# Calculated change in volume per atom and distance to the site's neighbours of point defects in crystals that contain iridium

Each row gives the calculated change in volume per atom and distance to the site's neighbours of one of 14 point defects in crystals that contain iridium (PBEsol, VASP 6.6.1).

```json
[
  {"crystal": "LaIr2", "crystal structure": "cubic Laves", "defect": "Ba-doped, cell of 24 atoms", "change in volume (%)": 0.93, "mean distance to neighbours (Å)": 3.2501},
  {"crystal": "Ir4Si3Ge", "crystal structure": "Pmc2_1", "defect": "8.33% As", "change in volume (%)": 0.89, "mean distance to neighbours (Å)": 2.5998},
  {"crystal": "PdIr2", "crystal structure": "I4/mmm", "defect": "In-doped, −0.8% biaxial strain in the (001) plane, cell of 27 atoms", "change in volume (%)": 0.88, "mean distance to neighbours (Å)": 2.7330},
  {"crystal": "PdIr2W", "crystal structure": "P-6m2", "defect": "25% Au, +0.75% biaxial strain in the (0001) plane", "change in volume (%)": 0.77, "mean distance to neighbours (Å)": 2.8055},
  {"crystal": "Ni3IrSi2Ge2", "crystal structure": "Pm", "defect": "12.5% As", "change in volume (%)": 0.69, "mean distance to neighbours (Å)": 2.4562},
  {"crystal": "Al4Co3Ir", "crystal structure": "P4/mmm", "defect": "16.7% Mn", "change in volume (%)": 0.65, "mean distance to neighbours (Å)": 2.4579},
  {"crystal": "CoIrSi4", "crystal structure": "P4/mmm", "defect": "Pt-doped, cell of 24 atoms", "change in volume (%)": 0.59, "mean distance to neighbours (Å)": 2.4873},
  {"crystal": "Ir3W", "crystal structure": "P6_3/mmc", "defect": "16.7% Ta", "change in volume (%)": 0.36, "mean distance to neighbours (Å)": 2.7447},
  {"crystal": "RhIrO4", "crystal structure": "Pmn2_1", "defect": "6.25% N", "change in volume (%)": 0.16, "mean distance to neighbours (Å)": 1.8973},
  {"crystal": "GaIr", "crystal structure": "CsCl type", "defect": "Al-doped, cell of 32 atoms", "change in volume (%)": -0.14, "mean distance to neighbours (Å)": 2.6055},
  {"crystal": "PtIr7", "crystal structure": "Cmmm", "defect": "Ga-doped, cell of 32 atoms", "change in volume (%)": -0.21, "mean distance to neighbours (Å)": 2.7077},
  {"crystal": "Ir5Ru3", "crystal structure": "Amm2", "defect": "8.33% Cu", "change in volume (%)": -0.32, "mean distance to neighbours (Å)": 2.6945},
  {"crystal": "Co3Ir", "crystal structure": "P-6m2", "defect": "25% Mn", "change in volume (%)": -2.66, "mean distance to neighbours (Å)": 2.5492},
  {"crystal": "Ir", "crystal structure": "fcc", "defect": "12.5% Co", "change in volume (%)": -2.88, "mean distance to neighbours (Å)": 2.6843}
]
```

These data show no clear trend of distance to the site's neighbours with change in volume per atom. Ba-doped LaIr2 has the largest distance to the site's neighbours in the table, 3.2501 Å, and RhIrO4 with 6.25% N the smallest, 1.8973 Å.